## Lattice parameter c, minimum optical phonon frequency, maximum zone-centre phonon frequency without LO shift and Young's modulus for crystals of space group Pmn2_1 that contain carbon

This table holds calculated lattice parameter c, minimum optical phonon frequency, maximum zone-centre phonon frequency without LO shift and Young's modulus for 7 crystals of space group Pmn2_1 that contain carbon. The calculations used MACE-MPA-0 as implemented in MACE.

```
crystal  c (Å)  min. optical phonon at Γ (cm⁻¹)  max. phonon at Γ, no LO shift (cm⁻¹)  Young's modulus (GPa)
ZrHfCN   5.562                           124.45                                   647                    370
WSiC2    4.459                            94.32                                   669                    230
ZrSiSnC  4.618                            50.24                                   645                    102
MnCoSeC  5.119                            84.50                                   458                     97
Co2SeC   5.229                            70.73                                   430                     92
GeSn2C   5.622                            59.70                                   456                     85
GePb2C   5.923                            32.37                                   398                     48
```

Range of the lattice parameter c: from 4.459 Å for WSiC2 to 5.923 Å for GePb2C. Where the maximum zone-centre phonon frequency without LO shift is higher, the lattice parameter c is usually smaller. Compare ZrHfCN and MnCoSeC: maximum zone-centre phonon frequency without LO shift 647 cm⁻¹ against 458 cm⁻¹, lattice parameter c 5.562 Å against 5.119 Å. Despite the higher maximum zone-centre phonon frequency without LO shift, ZrHfCN has the larger lattice parameter c.